For 10 films with (11-20) faces that contain arsenic, the band gap, electron affinity and ionisation energy given below were calculated with r2SCAN+rVV10 using VASP. The calculations use structures relaxed earlier with r2SCAN.

| crystal | crystal structure | film | band gap (eV) | electron affinity (eV) | ionisation energy (eV) |
|---|---|---|---|---|---|
| In2AsP(11-20) | P3m1 | 4.2 Å | 2.16 | 3.52 | 5.68 |
| GaAlAs2(11-20) | R3m | 6.0 Å | 0.58 | 4.90 | 5.48 |
| AlInAs2(11-20) | R3m | 8.4 Å | 1.53 | 3.93 | 5.46 |
| Al3SbAs2(11-20) | P3m1 | 6.2 Å | 0.40 | 4.97 | 5.37 |
| Al2SbAs(11-20) | R3m | 6.3 Å | 0.37 | 4.97 | 5.34 |
| AlGa2As3(11-20) | P3m1 | 10.0 Å | 1.06 | 4.27 | 5.34 |
| GaInAsN(11-20) | P3m1 | 7.5 Å | 0.81 | 4.51 | 5.31 |
| Ga2SbAs(11-20) | P3m1 | 8.3 Å | 1.30 | 3.88 | 5.18 |
| Ga2AsN(11-20) | R3m | 5.4 Å | 0.59 | 4.57 | 5.16 |
| Al3BiSbAs(11-20) | P3m1 | 8.6 Å | 0.96 | 4.03 | 4.99 |

The electron affinity broadly runs against the band gap: crystals whose band gap is larger mostly have a smaller electron affinity. The tendency does not hold for AlInAs2(11-20) and Ga2SbAs(11-20): the band gap of AlInAs2(11-20) is larger (1.53 eV against 1.30 eV), while its electron affinity is larger (3.93 eV against 3.88 eV). Averaged over the 3 crystals that contain indium, the electron affinity is 3.99 eV, compared with 4.51 eV for the rest.